Maximum shift of a host atom and outward shift of the neighbours of aluminium vacancies in crystals that contain arsenic from calculation

Calculations with PBEsol in VASP supply the maximum shift of a host atom and outward shift of the neighbours of the 14 aluminium vacancies in crystals that contain arsenic gathered in the following table.

\begin{tabular}{lrrrr}
\hline
crystal & crystal structure & defect & max. shift of a host atom (Å) & mean outward shift of neighbours (Å) \\
\hline
Ga3AlAs4 & I222 & Al vacancy, +0.5\% biaxial strain in the (100) plane, cell of 31 atoms & 0.2 & -0.225 \\
AlAs & wurtzite & Al vacancy, cell of 35 atoms & 0.3 & -0.174 \\
Al6GaSb2As5 & R3m & Al vacancy (site 2 of 6), cell of 41 atoms & 0.4 & -0.386 \\
AlGa2Sb2As & P3m1 & Al vacancy, cell of 23 atoms & 0.4 & -0.356 \\
Al2BAs3 & P3m1 & Al vacancy (site 2 of 2), cell of 23 atoms & 0.4 & -0.284 \\
Al4BSbAs4 & Imm2 & Al vacancy (site 2 of 4), cell of 29 atoms & 0.5 & -0.376 \\
Al3In3SbAs5 & P3m1 & Al vacancy (next to 1 As and 3 Sb), cell of 35 atoms & 0.5 & -0.424 \\
AlIn3As2P2 & Pm & Al vacancy, cell of 31 atoms & 0.4 & -0.188 \\
Al2Ga6AsP7 & P3m1 & Al vacancy (next to 4 P), cell of 47 atoms & 0.2 & -0.222 \\
AlGaSbAs & Pm & Al vacancy (site 2 of 4), cell of 31 atoms & 0.4 & -0.328 \\
Al2InSb2As & P3m1 & Al vacancy (next to 1 As and 3 Sb), cell of 23 atoms & 0.4 & -0.309 \\
GaAl3As4 & R3m & Al vacancy (site 3 of 3), −2\% biaxial strain in the (0001) plane, cell of 31 atoms & 0.3 & -0.199 \\
AlGaIn2As4 & R3m & Al vacancy, cell of 31 atoms & 0.7 & -0.261 \\
Al6AsP5 & P3m1 & Al vacancy (site 5 of 6), cell of 35 atoms & 0.2 & -0.120 \\
\hline
\end{tabular}

The outward shift of the neighbours ranges from −0.424 Å for the Al vacancy in Al3In3SbAs5 to −0.120 Å for the Al vacancy in Al6AsP5. A larger maximum shift of a host atom is, for the most part, accompanied by a smaller outward shift of the neighbours. Against this tendency, the Al vacancy in AlGaIn2As4 has a larger maximum shift of a host atom than the Al vacancy in Al6GaSb2As5 (0.7 Å against 0.4 Å) but a larger outward shift of the neighbours (−0.261 Å against −0.386 Å). For the 6 crystals that contain antimony, the outward shift of the neighbours averages −0.363 Å, whereas the other crystals average −0.209 Å.